## A table of maximum zone-centre phonon frequency without LO shift and lattice parameter c for crystals of space group Fmm2 that contain boron

For 10 crystals of space group Fmm2 that contain boron, the maximum zone-centre phonon frequency without LO shift and lattice parameter c were calculated with MACE-MPA-0. The calculations were done in MACE 0.3.16. The table shows the results.

```
crystal    max. phonon at Γ, no LO shift (cm⁻¹)   c (Å)
Fe3CoB2                                  526.90  7.1056
Fe2CoPtB2                                524.59  7.3680
MnFe2CoB2                                521.12  7.0273
FeCoNi2B2                                510.50  7.0122
Fe2CoNiB2                                505.74  7.1149
MnCoNi2B2                                499.77  6.9910
Fe3NiB2                                  495.72  7.1104
CoNi3B2                                  487.45  6.9935
CoNi2PtB2                                477.15  7.1703
CoPd3B2                                  390.52  7.5423
```

The table spans values of the maximum zone-centre phonon frequency without LO shift from 390.52 cm⁻¹ to 526.90 cm⁻¹. The top value is found for Fe3CoB2. The bottom value is found for CoPd3B2. I could not find a clear trend between the maximum zone-centre phonon frequency without LO shift and the lattice parameter c in this table. The 6 crystals that contain iron have a mean maximum zone-centre phonon frequency without LO shift of 514.10 cm⁻¹. The other crystals have a mean maximum zone-centre phonon frequency without LO shift of 463.72 cm⁻¹.